The table below lists the bulk modulus, elastic constant C13 and lattice parameter a of 9 crystals of space group R-3m that contain selenium, all calculated with PET-OMat-S+D3(BJ) in UPET 0.3.1.

| crystal | bulk modulus (GPa) | C13 (GPa) | a (Å) |
|---|---|---|---|
| La2Se3 | 31.52 | 21.71 | 4.4286 |
| MnBi2Te2Se2 | 35.78 | 24.75 | 4.1956 |
| PbBi6Se10 | 39.54 | 27.50 | 4.1626 |
| Bi2Se3 | 38.53 | 25.61 | 4.1509 |
| SrMgSe2 | 54.24 | 35.33 | 4.1184 |
| Sb2Se3 | 40.49 | 28.33 | 4.0393 |
| MgGa2Se4 | 30.37 | 9.12 | 3.8999 |
| Sc2Se3 | 38.76 | 16.38 | 3.8302 |
| P2Se3 | 36.74 | 18.68 | 3.6344 |

On the whole, a higher elastic constant C13 goes along with a higher bulk modulus in this set. The trend breaks for MnBi2Te2Se2 relative to Sc2Se3, where a higher elastic constant C13 (24.75 GPa rather than 16.38 GPa) comes with a bulk modulus that is lower, namely 35.78 GPa rather than 38.76 GPa. Of all the entries, SrMgSe2 shows the highest elastic constant C13 (35.33 GPa) and MgGa2Se4 the lowest (9.12 GPa).